Single layers that contain sulfur and their band gap, mean nearest-neighbour distance and in-plane Young's modulus

All entries are calculated values: the band gap, mean nearest-neighbour distance and in-plane Young's modulus of 9 single layers that contain sulfur, computed with r2SCAN+SOC using the unnamed code.

| crystal | band gap (eV) | mean nearest-neighbour distance (Å) | in-plane Young's modulus (N/m) |
|---|---|---|---|
| Cu2SO4 | 2.401 | 1.586 | 34.91 |
| GaInS2 | 2.336 | 2.435 | 70.69 |
| Au2SO4 | 2.020 | 1.645 | 30.28 |
| PtS2 | 2.010 | 2.390 | 90.58 |
| WS2 | 1.663 | 2.409 | 148.01 |
| ZrS2 | 1.544 | 2.570 | 78.86 |
| TaSeS | 0.000 | 2.513 | 105.18 |
| TaS2 | 0.000 | 2.470 | 96.28 |
| WSn3SeS7 | 0.000 | 2.486 | 67.07 |

- GaInS2 and TaS2 have nearly the same mean nearest-neighbour distance (2.435 Å and 2.470 Å) but clearly different band gaps (2.336 eV and 0.000 eV).
- Mean nearest-neighbour distance and band gap are negatively correlated in this set: crystals whose mean nearest-neighbour distance is larger mostly have a smaller band gap.
- This does not apply to every pair. GaInS2 has a larger mean nearest-neighbour distance than PtS2 (2.435 Å and 2.390 Å) and nevertheless a larger band gap (2.336 eV and 2.010 eV).